Crystals of two elements: calculated volume per atom and density

Table 1 gives calculated values of volume per atom and density for 10 crystals of two elements. The calculations used PBE and were run in VASP. The mean atomic mass is included for reference. It is obtained from the formula rather than computed.

```
crystal     structure  volume per atom (Å³)  mean atomic mass (u)  density (g/cm³)
Al2W3           P-6m2                 17.70                121.10            11.36
VCd            P4/mmm                 16.89                 81.68             8.03
BeAs        CsCl type                 14.07                 41.97             4.95
BeAs             R-3m                 14.20                 41.97             4.91
Cs2Au          P4/nmm                 55.84                154.26             4.59
ZnH2             Cmmm                  8.99                 22.47             4.15
Sr3Br2          P-3m1                 39.06                 84.53             3.59
Si3Ge            Pmm2                 21.16                 39.22             3.08
Be2Si    antifluorite                 12.29                 15.37             2.08
AlH7            Fm-3m                  4.88                  4.25             1.45
```

Cs2Au shows the largest volume per atom in the table, with 55.84 Å³. AlH7 lies at the other end, with 4.88 Å³. In most cases, a higher mean atomic mass goes with a larger volume per atom. One exception concerns VCd and Si3Ge. Of the two, VCd has the higher mean atomic mass, at 81.68 u compared with 39.22 u. Its volume per atom of 16.89 Å³ is nevertheless smaller than the 21.16 Å³ found for Si3Ge.

PBE usually gives volumes slightly larger than measured ones. The densities are therefore slightly too low.